This entry collects the density, longitudinal speed of sound and bulk modulus of 10 crystals of four elements. The values are results of MACE-MPA-0 calculations performed with MACE.

| crystal | structure | density (g/cm³) | longitudinal speed of sound (km/s) | bulk modulus (GPa) |
|---|---|---|---|---|
| NiPt5SiGe2 | Pm | 14.92 | 3.847 | 176.21 |
| Zr2TaAlW4 | P4/mmm | 13.28 | 4.253 | 184.67 |
| CoNi2PtB2 | Fmm2 | 11.18 | 5.544 | 259.15 |
| Al4Ni2PtIr | Pmm2 | 9.66 | 5.220 | 193.82 |
| Sr3Zr2SnO9 | P4/mmm | 5.41 | 6.962 | 148.04 |
| ScAlGaN3 | Imm2 | 5.09 | 8.356 | 213.51 |
| BaCaZr2O6 | Pmm2 | 5.00 | 6.425 | 129.02 |
| MgZr2As3Cl | P4/mmm | 4.96 | 4.760 | 66.23 |
| Si2GeSnC | Cm | 4.68 | 4.842 | 71.76 |
| Ba2SiGeO6 | P2_1 | 4.52 | 4.361 | 51.12 |

Of the crystals in the table, NiPt5SiGe2 has the highest density, at 14.92 g/cm³, and Ba2SiGeO6 the lowest, at 4.52 g/cm³. The bulk modulus generally increases with the density. Where the density is higher, the bulk modulus is for the most part higher too. The tendency does not hold for NiPt5SiGe2 and ScAlGaN3. With a density of 14.92 g/cm³, NiPt5SiGe2 lies above ScAlGaN3 at 5.09 g/cm³, yet the bulk modulus of NiPt5SiGe2 is lower, with 176.21 GPa against 213.51 GPa. ScAlGaN3 and BaCaZr2O6 have nearly the same density (5.09 g/cm³ and 5.00 g/cm³) but clearly different values of bulk modulus (213.51 GPa and 129.02 GPa).